Calculated effective electron mass, volume per atom and density for crystals that contain oxygen

Using VASP and r2SCAN, the effective electron mass, volume per atom and density were calculated for 9 crystals that contain oxygen. The results are tabulated below.

| crystal | electron mass (mₑ) | volume per atom (Å³) | density (g/cm³) |
|---|---|---|---|
| LuBi2ClO4 (P4/mmm) | 0.277 | 16.5 | 8.721 |
| Pb2OF2 (P4_2/nmc) | 0.501 | 18.8 | 8.285 |
| AlBiO3 (P-3m1) | 0.399 | 12.4 | 7.596 |
| CaZrHfPbO6 (F-43m) | 0.390 | 14.0 | 7.293 |
| ScTa2InO8 (Cm) | 1.157 | 12.8 | 7.017 |
| GeSnO3 (Amm2) | 0.348 | 13.3 | 5.983 |
| BaSrTi2O6 (P4/mmm) | 0.620 | 12.4 | 5.587 |
| ScAlO3 (R3c) | 3.380 | 9.8 | 4.076 |
| Zr2GeO6 (C222) | 0.652 | 22.5 | 2.883 |

Of all entries, ScAlO3 shows the largest effective electron mass (3.380 mₑ). At the other end stands LuBi2ClO4, with 0.277 mₑ. Taken as a whole, the entries with a higher density show a smaller effective electron mass in most cases. One departure concerns Pb2OF2 and GeSnO3. The density is 8.285 g/cm³ for Pb2OF2 and 5.983 g/cm³ for GeSnO3, while the effective electron mass is 0.501 mₑ and 0.348 mₑ respectively, so the effective electron mass of Pb2OF2 is larger despite the higher density.